The table summarizes PBEsol results from VASP 6.6.1 for the mean nearest-neighbour distance, work function and surface energy of 12 films with (10-11) faces.

<table>
<tr><th>crystal</th><th>crystal structure</th><th>film</th><th>mean nearest-neighbour distance (Å)</th><th>work function (eV)</th><th>surface energy (J/m²)</th></tr>
<tr><td>Y(10-11)</td><td>hcp</td><td>5.4 Å</td><td>3.3418</td><td>3.206</td><td>1.045</td></tr>
<tr><td>Bi(10-11)</td><td>R-3m</td><td>18.6 Å</td><td>3.0887</td><td>4.270</td><td>0.371</td></tr>
<tr><td>Mg3Cd(10-11)</td><td>P6_3/mmc</td><td>11.0 Å</td><td>3.0265</td><td>3.838</td><td>0.849</td></tr>
<tr><td>Ag(10-11)</td><td>R-3m</td><td>7.4 Å</td><td>2.8208</td><td>4.544</td><td>1.033</td></tr>
<tr><td>Ca2P(10-11)</td><td>R-3m</td><td>14.2 Å</td><td>2.7701</td><td>2.610</td><td>0.573</td></tr>
<tr><td>Al4Ag(10-11)</td><td>R-3m</td><td>5.0 Å</td><td>2.6042</td><td>4.429</td><td>1.008</td></tr>
<tr><td>AlCu4(10-11)</td><td>R-3m</td><td>6.8 Å</td><td>2.4546</td><td>4.337</td><td>1.444</td></tr>
<tr><td>FeNi(10-11)</td><td>R-3m</td><td>8.5 Å</td><td>2.4177</td><td>4.752</td><td>2.573</td></tr>
<tr><td>Fe2Ni(10-11)</td><td>CdI2 type</td><td>5.9 Å</td><td>2.3880</td><td>4.992</td><td>2.434</td></tr>
<tr><td>Ni3S2(10-11)</td><td>R32</td><td>12.0 Å</td><td>2.1982</td><td>4.689</td><td>0.895</td></tr>
<tr><td>Mo2N(10-11)</td><td>R-3m</td><td>4.9 Å</td><td>2.0483</td><td>4.282</td><td>2.423</td></tr>
<tr><td>Fe2O3(10-11)</td><td>R-3c</td><td>7.8 Å</td><td>1.8286</td><td>5.230</td><td>1.651</td></tr>
</table>

Of all entries, Fe2O3(10-11) shows the largest work function, 5.230 eV, and Ca2P(10-11) the smallest, 2.610 eV. Broadly, crystals with a larger work function tend to have a smaller mean nearest-neighbour distance. Not every crystal follows this pattern. Compare Bi(10-11) and Ca2P(10-11), whose work function values are 4.270 eV and 2.610 eV, respectively. Although the work function of Bi(10-11) is larger, its mean nearest-neighbour distance (3.0887 Å) is larger than that of Ca2P(10-11) (2.7701 Å). With a work function of 4.270 eV for Bi(10-11) and 4.337 eV for AlCu4(10-11), the two are almost alike in this respect, but their mean nearest-neighbour distance is quite different: 3.0887 Å against 2.4546 Å.